For 11 point defects in crystals that contain mercury, the distance to the site's neighbours and change in volume per atom were calculated with PBEsol in the unnamed code. The results are given in the following table.

| crystal | crystal structure | defect | mean distance to neighbours (Å) | change in volume (%) |
|---|---|---|---|---|
| Cd4Hg2SeS5 | Cm | Te-doped, cell of 36 atoms | 2.7578 | 1.804 |
| Cd5HgSeS5 | P31m | 20% As | 2.5728 | 1.679 |
| KHgAs | P6_3/mmc | 5.56% Sn | 2.6980 | 1.264 |
| ZnCd3HgSe5 | Cm | Bi-doped, cell of 40 atoms | 2.7798 | 1.245 |
| Zn4Hg3Te5Se2 | R3m | Al-doped, cell of 42 atoms | 2.6626 | 1.224 |
| ZnHgS2 | P3m1 | Cl-doped, cell of 36 atoms | 2.7503 | 1.152 |
| Mg2CdHgTe4 | P3m1 | In-doped, cell of 32 atoms | 2.8905 | 1.085 |
| Hg4TeS3 | P-43m | Bi-doped, cell of 32 atoms | 2.7607 | 0.545 |
| CdHg3Te4 | Pmm2 | 16.7% Ga | 2.7075 | -0.484 |
| InHgPSe | R3m | 7.69% Ga | 2.4122 | -0.908 |
| GaHgSbTe | R3m | 12.5% Se | 2.6554 | -1.085 |

- At 2.8905 Å, the distance to the site's neighbours of In-doped Mg2CdHgTe4 is the largest in this set. That of InHgPSe with 7.69% Ga, at 2.4122 Å, is the smallest.
- Comparing change in volume per atom with distance to the site's neighbours across the table does not reveal a consistent trend.
- A mean distance to the site's neighbours of 2.6370 Å is obtained for the 5 crystals that contain selenium, against 2.7437 Å for all others.